## Distance to the site's neighbours and maximum gap near the Fermi level for a set of point defects in crystals that contain cadmium

Below are the distance to the site's neighbours and maximum gap near the Fermi level of 7 point defects in crystals that contain cadmium, all calculated in GPAW at the r2SCAN level.

```
crystal     crystal structure                      defect  mean distance to neighbours (Å)  max. gap near the Fermi level (eV)
ZnCdO2                   P3m1                      25% Mg                           2.0105                                0.64
Cd4Se3S                 P-43m  In-doped, cell of 32 atoms                           2.6209                                0.99
MgZnCd2Se4               Amm2  Na-doped, cell of 32 atoms                           2.7237                                1.50
CdAs2                  I4_122  In-doped, cell of 24 atoms                           2.7767                                0.34
BeCdGe2P4                 I-4  Hg-doped, cell of 40 atoms                           2.5050                                1.21
MgZnCd2O4                  Pm  In-doped, cell of 32 atoms                           2.0783                                0.66
ZnCdSe2                  P3m1  Al-doped, cell of 32 atoms                           2.4718                                1.06
```

These data show no clear trend of distance to the site's neighbours with maximum gap near the Fermi level. The maximum gap near the Fermi level is largest for Na-doped MgZnCd2Se4, at 1.50 eV, and smallest for In-doped CdAs2, at 0.34 eV.